# Crystals of space group I4/mmm and their lattice parameters a

I ran PBE+D4 calculations in the unnamed plane-wave code for 8 crystals of space group I4/mmm. The table gives their lattice parameters a. The mean atomic mass column comes straight from the formula, not from any calculation.

| crystal | a (Å) | mean atomic mass (u) |
|---|---|---|
| Sr2Sb | 4.99 | 99 |
| BaO2 | 3.81 | 56 |
| LaC2 | 3.91 | 54 |
| BaAl4 | 4.51 | 49 |
| SrO2 | 3.54 | 40 |
| SnF4 | 4.14 | 39 |
| Ca2ZnN2 | 3.56 | 35 |
| TiH2 | 3.17 | 17 |

Sr2Sb has the largest lattice parameter a in the table, at 4.99 Å. TiH2 has the smallest, at 3.17 Å. Crystals with a larger lattice parameter a mostly have a higher mean atomic mass as well. It is a tendency, not a strict rule. Compare BaAl4 with BaO2. BaAl4 has the larger lattice parameter a of the two, 4.51 Å against 3.81 Å. Its mean atomic mass is still lower, 49 u against 56 u.